For 18 crystals that contain tellurium, I calculated band gaps with PBE in VASP 6.6.1, and the table collects them. Before these runs, all structures were relaxed with rVV10. Keep in mind that the mean atomic mass is simply worked out from the formula.

```
crystal       structure  band gap (eV)  mean atomic mass (u)
Ge2Pb2TeSe2S         Pm          0.464                 109.7
Cd4TeSeS2          P4mm          0.000                  90.0
Sn4TeSeS2            Pm          0.535                  93.2
Au2Ge2Te5         P-3m1          0.000                 130.8
Ge4TeSe2S            Pm          0.733                  76.0
Y2Ge2Te5          P-3m1          0.908                 106.8
WMo3Te8            Imm2          0.757                 124.4
PtMo3Te8           Pmm2          0.000                 125.3
V2Ge2Te5          P-3m1          0.000                  98.3
PtMo3Te5Se3          Pm          0.000                 113.2
Ga2Ge2Te5         P-3m1          0.000                 102.5
Sc2Ge2Te5         P-3m1          0.705                  97.0
PtMo3Te2Se6          Pm          0.000                 101.0
PtMo3Te4Se4          Pm          0.000                 109.1
Pb4TeSeS2            Pm          0.552                 137.4
Ge2Sn2TeSe2S         Pm          0.486                  87.5
WTe2                R3m          0.894                 146.3
GeSnTe2          Pmn2_1          0.222                 111.6
```

In this table, mean atomic mass and band gap don't appear to be related in any clear way. Between Ge2Pb2TeSe2S and PtMo3Te4Se4 there is little difference in mean atomic mass (109.7 u vs. 109.1 u), but a clear one in band gap (0.464 eV vs. 0.000 eV).

Calculated at the PBE level, band gaps are typically smaller than measured.